Calculations with PBE, run in VASP, supply the shear modulus and minimum optical phonon frequency of the 10 crystals of space group Cm in the table.

| crystal | shear modulus (GPa) | min. optical phonon at Γ (cm⁻¹) |
|---|---|---|
| MgGeO3 | 53 | 99 |
| Al3SbAsP | 38 | 78 |
| Ga3SbAsP | 39 | 63 |
| Mg3ZnSe4 | 18 | 55 |
| Al3Ga2Sb3As2 | 32 | 51 |
| In3SbAsP | 25 | 45 |
| GaIn5As6 | 27 | 44 |
| AlIn4SbP4 | 30 | 40 |
| AlGaIn2Sb4 | 23 | 35 |
| ZnCd3Te2Se2 | 16 | 31 |

Of all entries, MgGeO3 shows the highest shear modulus (53 GPa), while ZnCd3Te2Se2 shows the lowest (16 GPa). As a rule, the crystals with the higher minimum optical phonon frequency also show the higher shear modulus.

Mg3ZnSe4 and AlIn4SbP4 run against this trend: Mg3ZnSe4 has the higher minimum optical phonon frequency (55 cm⁻¹ against 40 cm⁻¹), yet its shear modulus is lower, 18 GPa against 30 GPa. Replacing one element by the next in its group moves the shear modulus up at some steps and down at others: Al3SbAsP 38 GPa, Ga3SbAsP 39 GPa, In3SbAsP 25 GPa.